## Drude plasma energy and density of states near the Fermi level across crystals of space group P-6m2

The Drude plasma energy and density of states near the Fermi level below are computed values. We got them with r2SCAN in VASP, for 9 crystals of space group P-6m2. Everything is calculated except the mean atomic mass. That one you read off the formula.

```
crystal  Drude plasma energy (eV)  DOS within 0.2 eV of the Fermi level (states/eV per atom)  mean atomic mass (u)
Ag2AuSn                       8.4                                                      0.275                 132.9
InCu2Ag                       7.8                                                      0.326                  87.4
InCuAu2                       6.8                                                      0.262                 143.1
HfWC2                         6.0                                                      0.304                  96.6
TiCu2Mo                       5.3                                                      0.908                  67.7
ZrWGe2                        4.6                                                      0.854                 105.1
HfTaCu2                       4.6                                                      0.803                 121.6
TiTaCu2                       4.5                                                      0.967                  89.0
TaNbGe2                       4.5                                                      0.853                 104.8
```

Put the Drude plasma energy next to the density of states near the Fermi level. Mostly, when one goes up, the other goes down. But look at TiCu2Mo and TaNbGe2. TiCu2Mo has the higher Drude plasma energy, 5.3 eV against 4.5 eV. Yet its density of states near the Fermi level is higher: 0.908 states/eV per atom against 0.853 states/eV per atom. Now group them. Crystals that contain tantalum: 3 of them, mean Drude plasma energy 4.5 eV. All the others: mean Drude plasma energy 6.5 eV.